Status of the band gaps calculations for crystals that contain sulfur

The table below lists the band gaps I have calculated so far for 9 crystals that contain sulfur, using revPBE in SIESTA. I did not relax the structures in this step. They come from an earlier relaxation with rev-vdW-DF2. The column of mean atomic mass is derived from the formula of each crystal rather than calculated.

```
crystal,structure,band gap (eV),mean atomic mass (u)
GeS,rock salt,0.00,52.3
GeS,NiAs type,0.00,52.3
VMoSe2S2,P-6m2,0.00,61.5
VReSe2S2,P-6m2,0.00,76.5
Zn2SeS,Amm2,0.15,60.4
GeS,Cmcm,0.38,52.3
Ge2SeS,Amm2,0.52,64.1
Pb2SeS,Amm2,0.84,131.4
GeS,wurtzite,0.92,52.3
```

I looked for a trend between band gap and mean atomic mass but found none that is clear in these data.